## Band gaps computed for crystals that contain scandium

Table 1 gives calculated values of band gaps for 11 crystals that contain scandium. The calculations used r2SCAN+D3(BJ)-ATM and were run in the unnamed code. The geometries used here come from an earlier relaxation with r2SCAN. The mean atomic mass is not a calculated result. It follows directly from the chemical formula. The calculations do not establish that all of these crystals can be made. Several exist only as theoretical structures.

```
crystal     structure  mean atomic mass (u)  band gap (eV)
ScTaO4           C2/c                  48.3            4.3
ScIn2Cu3O6       C2/m                  46.8            1.4
ScCuS2          I-42d                  43.2            1.3
Sc2TaNbO8         I-4                  41.0            3.9
Sc2S3            C2/m                  37.2            1.4
Sc2AlInO6          R3                  32.8            4.5
MgSc2N       P6_3/mmc                  32.1            0.0
Sc2Ge2O7         C2/m                  31.6            5.1
ScGaSiGeO7         P1                  29.8            4.6
Sc2SiGeO7          Cm                  27.5            5.0
YScSi2O7           C2                  27.5            5.3
```

At 5.3 eV, the band gap of YScSi2O7 is the largest in the set. At 0.0 eV, that of MgSc2N is the smallest. In most cases, a larger band gap goes with a lower mean atomic mass.

ScTaO4 runs against this tendency when compared with MgSc2N. Its band gap is larger, with 4.3 eV as opposed to 0.0 eV. Its mean atomic mass, however, is higher, with 48.3 u as opposed to 32.1 u. The 8 crystals that contain oxygen have a mean band gap of 4.3 eV. The remaining crystals average 0.9 eV.